The table covers 13 tellurium vacancies. Each row gives defect formation energy, maximum shift of a host atom and outward shift of the neighbours as calculated with PBE+D3(BJ), using VASP.

```
crystal      crystal structure                                                                               defect  defect formation energy (eV)  max. shift of a host atom (Å)  mean outward shift of neighbours (Å)
BiSb3Te4Se2                R3m                                           Te vacancy (site 3 of 4), cell of 29 atoms                           1.7                           0.15                                -0.140
HfTiTe4                  P-3m1                                          Te vacancy (next to 3 Hf), cell of 23 atoms                           3.3                           0.08                                -0.042
TiSnTe2S2                 P3m1                                          Te vacancy (next to 3 Sn), cell of 23 atoms                           0.1                           0.36                                -0.200
NbWTe2S2                  P3m1                                          Te vacancy (next to 3 Nb), cell of 23 atoms                           1.7                           0.30                                 0.130
PbBi4Te7                 P-3m1                                           Te vacancy (site 3 of 4), cell of 35 atoms                           1.9                           0.22                                -0.205
IrTe2                CdI2 type                                                         Te vacancy, cell of 26 atoms                           2.4                           0.06                                 0.054
WTeS                      P3m1                                           Te vacancy (site 3 of 4), cell of 35 atoms                           2.2                           0.10                                -0.076
Bi5SbTe6                  P3m1                                           Te vacancy (site 3 of 6), cell of 35 atoms                           2.0                           0.17                                -0.157
Mo4Te3SeS4                  Pm                                           Te vacancy (site 3 of 3), cell of 23 atoms                           2.4                           0.07                                -0.065
ZrSnTe4                   P3m1                                           Te vacancy (site 1 of 4), cell of 23 atoms                           3.1                           0.34                                 0.308
Hf2TeSe2S                 P3m1               Te vacancy, +1.2% biaxial strain in the (0001) plane, cell of 23 atoms                           3.1                           0.04                                 0.002
Te                          C2  Te vacancy (site 1 of 2), −2% biaxial strain in the (11-20) plane, cell of 23 atoms                           0.8                           0.37                                -0.103
Sb2Te3                    Pnma                                           Te vacancy (site 2 of 3), cell of 39 atoms                           1.4                           0.19                                -0.051
```

Of all the crystals here, the Te vacancy in HfTiTe4 comes out with the highest defect formation energy (3.3 eV), while the Te vacancy in TiSnTe2S2 has the lowest (0.1 eV). As a rule, though not a strict one, a crystal with a higher defect formation energy has a smaller maximum shift of a host atom. Compare the Te vacancy in ZrSnTe4 with the Te vacancy in BiSb3Te4Se2. The defect formation energy is 3.1 eV for the Te vacancy in ZrSnTe4 and 1.7 eV for the Te vacancy in BiSb3Te4Se2. The maximum shift of a host atom is 0.34 Å and 0.15 Å. So the Te vacancy in ZrSnTe4 has the higher defect formation energy and yet the larger maximum shift of a host atom.

All defects here are neutral. Their energies assume that atoms are exchanged with the pure elements.